The table below lists the elastic constant C44, maximum zone-centre phonon frequency without LO shift and shear modulus of 17 crystals of three elements, as I calculated them with PET-OMat-S in UPET 0.3.1.

| crystal | C44 (GPa) | max. phonon at Γ, no LO shift (cm⁻¹) | shear modulus (GPa) |
|---|---|---|---|
| YAl3O6 (R3) | 89 | 720 | 95.12 |
| HfVN2 (P-6) | 126 | 695 | 125.13 |
| TaW2N3 (I4/mmm) | 22 | 641 | 81.74 |
| HfRuN2 (P4/mmm) | 87 | 492 | 122.57 |
| LaOs3Si2 (P6/mmm) | 101 | 427 | 74.28 |
| ThRu3Si2 (P6/mmm) | 102 | 426 | 102.54 |
| ThRu2Si2 (I4/mmm) | 86 | 379 | 87.10 |
| La2PN (P4/mmm) | 41 | 262 | 50.71 |
| Fe3Ni2Pt (P3m1) | 39 | 258 | 43.35 |
| NiPtRh2 (P3m1) | 57 | 246 | 82.66 |
| CoNiPt2 (R-3m) | 78 | 240 | 93.57 |
| HfAlPd6 (P4/mmm) | 93 | 234 | 67.12 |
| KVSe2 (R3m) | 25 | 229 | 14.70 |
| MgScAg2 (Heusler) | 36 | 226 | 23.23 |
| CsCu4As3 (P4/mmm) | 20 | 210 | 17.44 |
| Ag2AuPd (P-6m2) | 26 | 179 | 31.34 |
| CsBaI3 (cubic perovskite) | 1 | 112 | 3.49 |

The maximum zone-centre phonon frequency without LO shift of YAl3O6, 720 cm⁻¹, is the highest in the table, and that of CsBaI3, 112 cm⁻¹, is the lowest. I find that a higher maximum zone-centre phonon frequency without LO shift usually goes with a higher shear modulus here.

I note LaOs3Si2 and CoNiPt2 as one departure from the rule. The maximum zone-centre phonon frequency without LO shift of LaOs3Si2 (427 cm⁻¹) is higher than that of CoNiPt2 (240 cm⁻¹), and still its shear modulus, 74.28 GPa, is lower than 93.57 GPa. Averaged over the 4 crystals that contain nitrogen, the maximum zone-centre phonon frequency without LO shift is 522 cm⁻¹. For the rest it is 299 cm⁻¹.